Table: minimum direct gap and ionisation energy of single layers

This entry records the minimum direct gap and ionisation energy of 19 single layers. The values came from HSE06@PBE calculations run in GPAW 26.7.0. Before these runs, the structures had been relaxed using PBEsol.

| crystal | minimum direct gap (eV) | ionisation energy (eV) |
|---|---|---|
| YClO | 6.7 | 8.461 |
| MgBr2 | 6.1 | 8.133 |
| ZnSiCl6 | 5.4 | 8.537 |
| ZnSnCl6 | 4.6 | 8.952 |
| LiBiCl4 | 4.1 | 8.048 |
| ZnGeCl6 | 4.1 | 8.713 |
| MgAl2S4 | 3.3 | 6.025 |
| CdPb5O6 | 3.3 | 5.365 |
| BiSbI6 | 3.1 | 6.546 |
| SnPHS3 | 3.0 | 6.211 |
| CdSe | 2.4 | 5.508 |
| NbHgSeS2 | 2.3 | 6.484 |
| SrBi2Te4 | 2.0 | 5.876 |
| Hf4SeS7 | 1.9 | 6.688 |
| PbPTe3 | 1.6 | 5.240 |
| BiSb3Te2Se4 | 1.6 | 5.757 |
| HgBiSe2S | 1.6 | 5.601 |
| B3P2N | 1.5 | 4.631 |
| CdBiSe2Cl | 1.5 | 6.165 |

The highest ionisation energy in the table was found for ZnSnCl6, at 8.952 eV. The lowest ionisation energy was that of B3P2N, at 4.631 eV. Crystals with a larger minimum direct gap mostly had a higher ionisation energy as well. One case ran the other way: CdPb5O6, with the larger minimum direct gap (3.3 eV against 1.9 eV for Hf4SeS7), had an ionisation energy of 5.365 eV, lower than the 6.688 eV of Hf4SeS7. For the 3 crystals that contain zinc, the mean ionisation energy came to 8.734 eV. For the remaining crystals it came to 6.296 eV.